I used VASP 6.6.1 with PBE+rVV10L to calculate the minimum direct gaps of 10 crystals that contain indium, and the table lists the results. I took the structures from an earlier relaxation with PBEsol. The mean atomic mass is fixed by the formula of each crystal and is therefore not a calculated result.

<table>
<tr><th>crystal</th><th>structure</th><th>mean atomic mass (u)</th><th>minimum direct gap (eV)</th></tr>
<tr><td>Sc4InN5</td><td>R-3m</td><td>36.47</td><td>1.372</td></tr>
<tr><td>AlGaInAs3</td><td>Imm2</td><td>72.72</td><td>0.482</td></tr>
<tr><td>AlInAs2</td><td>F-43m</td><td>72.91</td><td>0.641</td></tr>
<tr><td>YIn2N3</td><td>Immm</td><td>60.09</td><td>0.682</td></tr>
<tr><td>Na2ScInF6</td><td>Fm-3m</td><td>31.97</td><td>2.312</td></tr>
<tr><td>Al2InN3</td><td>P3m1</td><td>35.13</td><td>1.156</td></tr>
<tr><td>InCuSn2P4</td><td>I-4</td><td>67.46</td><td>0.237</td></tr>
<tr><td>InP</td><td>wurtzite</td><td>72.90</td><td>0.719</td></tr>
<tr><td>InAlN2</td><td>I-42d</td><td>42.45</td><td>1.376</td></tr>
<tr><td>Ga2InP3</td><td>C222</td><td>57.86</td><td>1.173</td></tr>
</table>

Among these crystals, the minimum direct gap reaches its maximum of 2.312 eV for Na2ScInF6 and its minimum of 0.237 eV for InCuSn2P4. Where one crystal has a larger minimum direct gap than another, its mean atomic mass is in most cases lower. The tendency does not hold for AlInAs2 and InCuSn2P4. The minimum direct gap is 0.641 eV for AlInAs2 and 0.237 eV for InCuSn2P4, so it is larger for AlInAs2, whereas the mean atomic mass of AlInAs2 (72.91 u) is higher than that of InCuSn2P4 (67.46 u). InAlN2 and Al2InN3 form another exception. In my results the minimum direct gap of InAlN2 is 1.376 eV and that of Al2InN3 is 1.156 eV, making it the larger minimum direct gap of the two. The mean atomic mass of InAlN2, however, is 42.45 u, which is higher than the 35.13 u found for Al2InN3.